Using PET-MAD-S 1.6 in UPET 0.3.1, we computed the elastic constant C11 and elastic constant C12 of 11 crystals of space group P3m1. The table summarizes what came out.

| crystal | C11 (GPa) | C12 (GPa) |
|---|---|---|
| Y3ScGa4In4N12 | 287.34 | 190 |
| AlGaIn2Sb4 | 80.55 | 31 |
| AlGa2Sb2P | 100.11 | 33 |
| ScAl4InN6 | 308.08 | 116 |
| MgHgS2 | 78.72 | 49 |
| CuAg2Sn | 100.91 | 73 |
| YAlIn2N4 | 211.28 | 98 |
| Ti2VCN2 | 459.02 | 154 |
| B2PN | 396.94 | 135 |
| ZrNbN2 | 356.17 | 143 |
| NbVBC | 469.74 | 179 |

The highest elastic constant C12 in the table belongs to Y3ScGa4In4N12, and the lowest elastic constant C12 belongs to AlGaIn2Sb4. In most rows, a higher elastic constant C11 is paired with a higher elastic constant C12. Treat this as a tendency, not a rule. B2PN and Y3ScGa4In4N12 go against this tendency. The elastic constant C11 of B2PN (396.94 GPa) is higher than that of Y3ScGa4In4N12 (287.34 GPa), yet its elastic constant C12 (135 GPa) is lower than the elastic constant C12 of Y3ScGa4In4N12 (190 GPa).